## Formation energy, minimum optical phonon frequency and shear modulus of crystals of space group I4/mmm

Take 8 crystals of space group I4/mmm. Their formation energy, minimum optical phonon frequency and shear modulus were worked out with PBEsol in VASP, and that is what the table shows. Keep in mind that the mean atomic mass is fixed by the formula and isn't calculated.

```
crystal     mean atomic mass (u)  formation energy (eV/atom)  min. optical phonon at Γ (cm⁻¹)  shear modulus (GPa)
Hf2TiN3                     74.5                       -1.96                              125                  173
Ca4P2O                      34.0                       -1.73                              102                   47
YRu2P2                      70.6                       -1.11                              115                  109
Zr2TaP3                     76.1                       -1.10                               66                   86
HfPt2                      189.6                       -1.04                               90                   49
ZnPb2TeSe2                 127.6                       -0.37                              -64                   20
SrLi2Ga2                    48.2                       -0.30                               74                   19
ScZn2                       58.6                       -0.26                              148                   47
```

If you run down the column, Hf2TiN3 has the highest shear modulus at 173 GPa, and SrLi2Ga2 has the lowest at 19 GPa. If you sort by formation energy, the shear moduli tend to drop as you go, so a higher formation energy mostly goes with a lower shear modulus. An exception is Zr2TaP3: its formation energy is higher than that of Ca4P2O (-1.10 eV/atom against -1.73 eV/atom), yet its shear modulus is higher (86 GPa against 47 GPa). One thing to watch in this table is how imaginary frequencies are written. They show up as negative numbers, and any negative entry tells us the structure isn't stable in this form.